Computed band gap and minimum optical phonon frequency of crystals that contain chlorine

Calculations with PBEsol, run in VASP 6.6.1, gave the band gap and minimum optical phonon frequency of 11 crystals that contain chlorine, which are listed in the table.

| crystal | band gap (eV) | min. optical phonon at Γ (cm⁻¹) |
|---|---|---|
| TiBN2Cl (I-4m2) | 1.301 | 168.0 |
| LaTeCl (P4/nmm) | 0.441 | 61.0 |
| Sr2BN2Cl (R-3m) | 2.413 | 53.9 |
| Cs2AgAuCl6 (I4/mmm) | 0.492 | 38.4 |
| Cu4I3Cl (Cm) | 0.767 | 30.4 |
| Tl2WCl6 (Fm-3m) | 0.000 | 22.9 |
| Tl2SnCl6 (Fm-3m) | 2.287 | −26.7 |
| K2SnI4BrCl (I4mm) | 0.258 | −38.1 |
| K2CdHgCl6 (P4/mmm) | 0.000 | −43.5 |
| K6NCl3 (Fm-3m) | 0.000 | −65.2 |
| AuCl (wurtzite) | 0.000 | −65.2 |

Averaged over the 3 crystals that contain potassium, the minimum optical phonon frequency was −48.9 cm⁻¹. For the other crystals, the mean was 35.3 cm⁻¹. Across the table, the band gap was generally larger for crystals whose minimum optical phonon frequency was higher. Against this tendency, LaTeCl had a higher minimum optical phonon frequency than Tl2SnCl6 (61.0 cm⁻¹ against −26.7 cm⁻¹) but a band gap that was smaller (0.441 eV against 2.287 eV). The tendency was also broken by TiBN2Cl and Sr2BN2Cl. At 168.0 cm⁻¹, the minimum optical phonon frequency of TiBN2Cl was higher than the 53.9 cm⁻¹ of Sr2BN2Cl, but the band gap of TiBN2Cl, at 1.301 eV, was smaller than the 2.413 eV found for Sr2BN2Cl. Negative entries in the phonon table stood for imaginary frequencies, and where they appeared, the structure was judged not to be stable in this form.